# Calculated maximum zone-centre phonon frequency without LO shift and mean nearest-neighbour distance of crystals that contain germanium

We calculated the maximum zone-centre phonon frequency without LO shift and mean nearest-neighbour distance of 17 crystals that contain germanium with PET-MAD-S 1.6, using UPET, and the results are given below.

```
crystal                max. phonon at Γ, no LO shift (cm⁻¹)  mean nearest-neighbour distance (Å)
HfSiGe2O8 (Immm)                                        898                                1.846
Zr3GeO8 (Pmmm)                                          845                                2.019
Si3Ge5C2 (Cm)                                           679                                2.130
Ge7C (P-43m)                                            512                                2.219
Si3Ge (R3m)                                             496                                2.365
SiGe (Pmma)                                             481                                2.385
ZrSi5Ge6 (P3m1)                                         403                                2.421
ZnCu2GeTe2Se2 (P1)                                      228                                2.456
Si6GePb3 (R3m)                                          452                                2.482
TiPtGe (half-Heusler)                                   249                                2.576
Ti3VSi2Ge2 (Pmmm)                                       393                                2.585
PtGe4 (P4/nbm)                                          197                                2.600
NbRuGe (P-6m2)                                          243                                2.608
HfW3Si6Ge2 (Cm)                                         389                                2.616
LaYPt4Ge4 (P4mm)                                        241                                2.647
Nb2WGe6 (C222)                                          263                                2.649
TiMoGe2 (P4mm)                                          341                                2.659
```

As a tendency, crystals with a larger mean nearest-neighbour distance showed a lower maximum zone-centre phonon frequency without LO shift. This did not hold for HfW3Si6Ge2 and ZnCu2GeTe2Se2. HfW3Si6Ge2 had a larger mean nearest-neighbour distance (2.616 Å, against 2.456 Å for ZnCu2GeTe2Se2), and yet its maximum zone-centre phonon frequency without LO shift was higher: 389 cm⁻¹ against 228 cm⁻¹. At the top of the range in mean nearest-neighbour distance stood TiMoGe2 with 2.659 Å, and at the bottom HfSiGe2O8 with 1.846 Å.

These results did not establish that all the crystals can be made, and some of them exist only on paper.